What follows is a table of 9 crystals that contain aluminium with their electron mean free path at 300 K and elastic constant C12, each value calculated with PBEsol in the unnamed plane-wave code.

\begin{tabular}{lrr}
\hline
crystal & electron mean free path at 300 K (nm) & C12 (GPa) \\
\hline
Al5RhWMo (P4/mmm) & 2.45 & 159 \\
Ti3AlRu2 (P4/mmm) & 4.69 & 105 \\
Ti5Al4Cu (P4/mmm) & 5.40 & 72 \\
TaAlMoC (P-6m2) & 7.87 & 87 \\
TaAl3Ni2 (P4/mmm) & 11.45 & 99 \\
TiAl3 (I4/mmm) & 15.43 & 89 \\
Al2NiCu (Heusler) & 20.82 & 136 \\
ScAl3 (Cu3Au type) & 22.21 & 45 \\
AlGaCo2 (Heusler) & 40.13 & 162 \\
\hline
\end{tabular}

Sorting the table by elastic constant C12 does not bring the electron mean free path at 300 K into any recognisable order. The elastic constant C12 ranges from 45 GPa for ScAl3 up to 162 GPa for AlGaCo2. Al5RhWMo and AlGaCo2 have nearly the same elastic constant C12, 159 GPa and 162 GPa, yet their electron mean free paths at 300 K differ clearly, at 2.45 nm and 40.13 nm.